This table covers 17 crystals that contain aluminium. The bulk modulus, minimum optical phonon frequency and density of states near the Fermi level shown for each were computed with HSE06, and the runs were done in the unnamed plane-wave code.

```
crystal      structure  bulk modulus (GPa)  min. optical phonon at Γ (cm⁻¹)  DOS within 0.2 eV of the Fermi level (states/eV per atom)
Al3Co         P6_3/mmc                 143                            125.0                                                      0.139
Al3NiCu2        P4/mmm                 137                            118.7                                                      0.156
Al2CoNi        Heusler                 152                            214.6                                                      0.176
Al2NiCu        Heusler                 148                            138.8                                                      0.177
Al3Au5            Cmmm                 138                            −38.2                                                      0.178
Al3NiAg2        P4/mmm                 109                             62.1                                                      0.203
TiAlWC           P-3m1                 181                             90.5                                                      0.235
AlNi4Ge3         Im-3m                 159                             60.9                                                      0.236
Al2CuIr        Heusler                 183                            118.3                                                      0.291
Al2NiPt        Heusler                 187                            116.4                                                      0.292
Al4CoNi2Cu        Pmmm                 164                            110.3                                                      0.304
TiAlPt2         P4/mmm                 212                             79.8                                                      0.349
Al2W3Mo3           R32                 261                            133.5                                                      0.360
Zr3Al3Cu2Pd      P-62m                 134                            132.2                                                      0.376
TiAlAg2         P4/mmm                 105                             85.8                                                      0.386
NbAlCu2         P4/mmm                 147                            143.3                                                      0.441
TiAl5Cu         P4/mmm                 101                            147.6                                                      0.449
```

In this table, Al2CoNi has the highest minimum optical phonon frequency, at 214.6 cm⁻¹, and Al3Au5 the lowest, at −38.2 cm⁻¹. Knowing the density of states near the Fermi level of a crystal here tells you little about its minimum optical phonon frequency. The density of states near the Fermi level of Al2NiCu (0.177 states/eV per atom) is close to that of Al3Au5 (0.178 states/eV per atom), yet their minimum optical phonon frequency differs clearly, at 138.8 cm⁻¹ and −38.2 cm⁻¹. If you see a negative phonon frequency in this table, read it as an imaginary frequency. It means the structure would not stay in this form. Calculations of this kind do not show whether all of these crystals can be made. Some of them exist only on paper.